### Computed mean nearest-neighbour distance, minimum optical phonon frequency and maximum zone-centre phonon frequency without LO shift in crystals of space group P-4m2

For this exercise I calculated the mean nearest-neighbour distance, minimum optical phonon frequency and maximum zone-centre phonon frequency without LO shift of 7 crystals of space group P-4m2 with PET-OMat-S+D3(BJ), running UPET, and collected the results in the table below.

| crystal | mean nearest-neighbour distance (Å) | min. optical phonon at Γ (cm⁻¹) | max. phonon at Γ, no LO shift (cm⁻¹) |
|---|---|---|---|
| InAlN2 | 1.977 | 204 | 629.51 |
| Al2AsP | 2.392 | 111 | 421.71 |
| Ga2AsP | 2.393 | 82 | 346.53 |
| In2AsP | 2.585 | 55 | 295.61 |
| ZnHgCl4 | 2.416 | -42 | 278.26 |
| CsNaMgSe2 | 2.921 | -57 | 263.95 |
| CdHgI4 | 2.828 | 16 | 160.09 |

Of all entries, InAlN2 has the highest maximum zone-centre phonon frequency without LO shift, at 629.51 cm⁻¹, and CdHgI4 the lowest, at 160.09 cm⁻¹. In most cases, the crystals whose maximum zone-centre phonon frequency without LO shift is higher are those whose mean nearest-neighbour distance is smaller. Not every pair fits. The mean nearest-neighbour distance of In2AsP is larger than that of ZnHgCl4 (2.585 Å against 2.416 Å), although the maximum zone-centre phonon frequency without LO shift of In2AsP is higher (295.61 cm⁻¹ against 278.26 cm⁻¹). I find a steady decrease in the maximum zone-centre phonon frequency without LO shift along Al2AsP 421.71 cm⁻¹, Ga2AsP 346.53 cm⁻¹, In2AsP 295.61 cm⁻¹, a series in which just one element moves down a group.

If a frequency in this table is negative, read it as imaginary. I treat an imaginary frequency as a sign that the structure is not stable in the form given here.